This table gives the density and volume per atom of 10 crystals of space group C2. The values come from PBEsol calculations run in VASP 6.6.1.

```json
[
  {"crystal": "Mg2BeS3", "density (g/cm³)": 2.6, "volume per atom (Å³)": 16.2},
  {"crystal": "Ag2HgGeSe4", "density (g/cm³)": 6.5, "volume per atom (Å³)": 25.9},
  {"crystal": "Tl2PtS3", "density (g/cm³)": 8.8, "volume per atom (Å³)": 21.9},
  {"crystal": "InSbSe4", "density (g/cm³)": 5.6, "volume per atom (Å³)": 27.2},
  {"crystal": "GaIn3Cu4Se8", "density (g/cm³)": 5.7, "volume per atom (Å³)": 23.5},
  {"crystal": "Cd2Sb3As", "density (g/cm³)": 7.3, "volume per atom (Å³)": 25.4},
  {"crystal": "H18C8N4O5", "density (g/cm³)": 1.5, "volume per atom (Å³)": 8.1},
  {"crystal": "ZrPbI6", "density (g/cm³)": 5.1, "volume per atom (Å³)": 42.8},
  {"crystal": "HfIn4SiO6", "density (g/cm³)": 7.1, "volume per atom (Å³)": 14.9},
  {"crystal": "MgTiCl6", "density (g/cm³)": 2.4, "volume per atom (Å³)": 25.1}
]
```

The volume per atom varies without a clear pattern when the crystals are compared by density. The factor 1.6605 converts u per Å³ into g/cm³. Density is the mean atomic mass in u divided by the volume per atom in Å³, times this factor. The highest density in the table belongs to Tl2PtS3, at 8.8 g/cm³. The lowest belongs to H18C8N4O5, at 1.5 g/cm³.

Whether all of these crystals can be produced is not settled by these calculations. Some are known only as computed structures.